Calculated minimum optical phonon frequency, bulk modulus and elastic constant C13 of crystals that contain hafnium

Here we give the minimum optical phonon frequency, bulk modulus and elastic constant C13 of 10 crystals that contain hafnium. The values come from PBEsol calculations in the unnamed code.

| crystal | min. optical phonon at Γ (cm⁻¹) | bulk modulus (GPa) | C13 (GPa) |
|---|---|---|---|
| MgHfF6 (R-3) | 25.11 | 56 | 45 |
| Mg2HfGeSe6 (R3) | 49.90 | 62 | 41 |
| Hf2InN (P6_3/mmc) | 50.39 | 157 | 107 |
| Ba3ZrHf2O9 (P4/mmm) | 65.17 | 167 | 83 |
| Hf2SiGeS2 (P-4m2) | 97.79 | 142 | 82 |
| ZrHfNb2N4 (I-4m2) | 114.58 | 303 | 121 |
| HfAlCoRh (P4mm) | 134.43 | 190 | 148 |
| HfTaNbC3 (I4mm) | 143.86 | 304 | 120 |
| Zr2HfTiN4 (I-4m2) | 150.89 | 276 | 115 |
| HfTiB2 (P4/mmm) | 166.54 | 178 | 56 |

Of all crystals here, HfTiB2 has the highest minimum optical phonon frequency. Its value is 166.54 cm⁻¹. The lowest minimum optical phonon frequency belongs to MgHfF6, with 25.11 cm⁻¹. The minimum optical phonon frequency and the bulk modulus tend to rise together. A higher minimum optical phonon frequency usually comes with a higher bulk modulus. ZrHfNb2N4 and HfTiB2 are a counterexample. With 166.54 cm⁻¹ against 114.58 cm⁻¹, HfTiB2 has the higher minimum optical phonon frequency. But its bulk modulus is lower: 178 GPa, against 303 GPa for ZrHfNb2N4.